Below are 19 crystals of space group Cm that contain oxygen with their Young's modulus, longitudinal speed of sound and density. The values come from calculations with SevenNet-l3i5, run in SevenNet 0.13.0.

\begin{tabular}{lrrr}
\hline
crystal & Young's modulus (GPa) & longitudinal speed of sound (km/s) & density (g/cm³) \\
\hline
Hf5SN5O & 167.48 & 4.8 & 10.633 \\
MgCd2Hg3O6 & 40.67 & 3.6 & 7.753 \\
W3GeSn2O15 & 132.24 & 5.5 & 6.855 \\
LaScTa2O8 & 104.57 & 4.5 & 6.701 \\
GdGa2InO6 & 125.74 & 5.1 & 6.482 \\
HfGeN2O & 113.45 & 4.9 & 6.111 \\
LaTi2SbO6 & 118.76 & 5.0 & 5.793 \\
ZrHfGe2O8 & 140.62 & 6.4 & 5.747 \\
Ca2MgCd2HgO6 & 65.06 & 4.7 & 5.484 \\
In2SiSnO7 & 114.63 & 5.6 & 5.327 \\
BaPbSO5 & 33.44 & 3.1 & 5.317 \\
Zn6Al3GaO12 & 134.12 & 6.8 & 5.009 \\
Mg2TiSn3O10 & 151.06 & 6.6 & 4.863 \\
Mg2Zn3CdO6 & 98.82 & 5.9 & 4.804 \\
MgCoCu2O4 & 51.46 & 4.9 & 4.761 \\
ScAl2GaO6 & 116.67 & 6.9 & 4.275 \\
MgZnO2 & 111.92 & 6.5 & 4.097 \\
Mg2SiSnO6 & 110.02 & 6.0 & 3.993 \\
Mg2TiSiO6 & 127.80 & 7.0 & 3.248 \\
\hline
\end{tabular}

The density and the longitudinal speed of sound tend to move in opposite directions. A higher density mostly goes with a lower longitudinal speed of sound. Compare W3GeSn2O15 and BaPbSO5. W3GeSn2O15 has a higher density, 6.855 g/cm³ against 5.317 g/cm³. Yet its longitudinal speed of sound is higher, 5.5 km/s against 3.1 km/s. Among the crystals, 3 contain hafnium. On average, their density is 7.497 g/cm³. The remaining crystals average 5.298 g/cm³. In2SiSnO7 and BaPbSO5 have nearly the same density, 5.327 g/cm³ and 5.317 g/cm³. Their longitudinal speed of sound differs clearly: 5.6 km/s against 3.1 km/s.